# Computed Fermi velocity and density of crystals that contain selenium

Below are 11 crystals that contain selenium with their Fermi velocity and density. The values were calculated with LDA, using CP2K 2026.2.

```
crystal,structure,mean Fermi velocity (×10⁵ m/s),density (g/cm³)
NiSe,NiAs type,4.212,7.98
HgSe,NiAs type,5.709,10.18
ScSe,zinc blende,4.272,4.00
GaSe,zinc blende,4.150,4.56
ZrTeSe,P3m1,4.314,6.27
CuSe,zinc blende,5.614,6.08
ZnPbSeS,P4/mmm,7.671,7.42
BiSe,rock salt,10.722,8.69
GeSe2,CdI2 type,3.419,5.91
CdSe,rock salt,4.547,7.26
HgSe,rock salt,7.251,10.42
```

Of the crystals in the table, BiSe has the highest Fermi velocity, 10.722 ×10⁵ m/s, and GeSe2 the lowest Fermi velocity, 3.419 ×10⁵ m/s. On the whole, the density is higher where the Fermi velocity is higher. Compare CuSe with NiSe: Fermi velocity 5.614 ×10⁵ m/s against 4.212 ×10⁵ m/s, density 6.08 g/cm³ against 7.98 g/cm³. The Fermi velocity of CuSe is higher, and still its density is lower. NiSe and GaSe have nearly the same Fermi velocity (4.212 ×10⁵ m/s and 4.150 ×10⁵ m/s) but clearly different densities (7.98 g/cm³ and 4.56 g/cm³).